Fermi velocities across a set of crystals of two elements

We calculated the Fermi velocities of 8 crystals of two elements with PW91, using FLEUR. The results are shown in the table below. The crystal structures used here were relaxed beforehand with a different method, PBEsol. We should keep in mind that the mean atomic mass is not a calculated result. It is simply read off from the formula.

| crystal | structure | mean atomic mass (u) | mean Fermi velocity (×10⁵ m/s) |
|---|---|---|---|
| Ga2Cu | antifluorite | 68 | 12.36 |
| Fe2Pd | I4/mmm | 73 | 3.52 |
| Co2Pd | P-3m1 | 75 | 3.88 |
| InCo | CsCl type | 87 | 4.23 |
| AgRu | P4/mmm | 104 | 3.72 |
| Ga2Au | antifluorite | 112 | 11.19 |
| ZnPt3 | Cu3Au type | 163 | 4.50 |
| Hg3Bi | Fm-3m | 203 | 7.98 |

The Fermi velocity spans a range from 3.52 ×10⁵ m/s for Fe2Pd up to 12.36 ×10⁵ m/s for Ga2Cu. These are the lowest and highest values in the table. If we compare the Fermi velocity with the mean atomic mass, no clear pattern appears. Knowing one of them here does not tell us much about the other.